**Table of transverse speed of sound, longitudinal speed of sound, density and formation energy: crystals of space group Immm**

Using MACE 0.3.16 at the MACE-MPA-0 level, I obtained the transverse speed of sound, longitudinal speed of sound, density and formation energy of 9 crystals of space group Immm, as listed below.

<table>
<tr><th>crystal</th><th>transverse speed of sound (km/s)</th><th>longitudinal speed of sound (km/s)</th><th>density (g/cm³)</th><th>formation energy (eV/atom)</th></tr>
<tr><td>Fe3Ni2</td><td>2.8</td><td>5.45</td><td>8.2</td><td>0.01</td></tr>
<tr><td>MnFeNi5Pt</td><td>3.1</td><td>5.67</td><td>10.4</td><td>−0.16</td></tr>
<tr><td>Fe3Pt2</td><td>2.3</td><td>4.69</td><td>13.5</td><td>−0.16</td></tr>
<tr><td>Nb2NiSi2</td><td>4.3</td><td>7.44</td><td>7.0</td><td>−0.71</td></tr>
<tr><td>Zr2VN3</td><td>4.1</td><td>7.44</td><td>6.8</td><td>−1.45</td></tr>
<tr><td>Hf2SeN2</td><td>2.4</td><td>4.45</td><td>8.7</td><td>−1.66</td></tr>
<tr><td>K2TiO3</td><td>3.6</td><td>6.19</td><td>3.4</td><td>−2.15</td></tr>
<tr><td>Na2TiO3</td><td>4.7</td><td>7.77</td><td>3.6</td><td>−2.42</td></tr>
<tr><td>Li2TiO3</td><td>5.0</td><td>8.36</td><td>3.4</td><td>−2.75</td></tr>
</table>

Crystals with a higher transverse speed of sound mostly have a higher longitudinal speed of sound as well. I note an exception in Hf2SeN2 and Fe3Pt2: Hf2SeN2 has the higher transverse speed of sound (2.4 km/s, against 2.3 km/s for Fe3Pt2), while its longitudinal speed of sound of 4.45 km/s is lower than the 4.69 km/s of Fe3Pt2.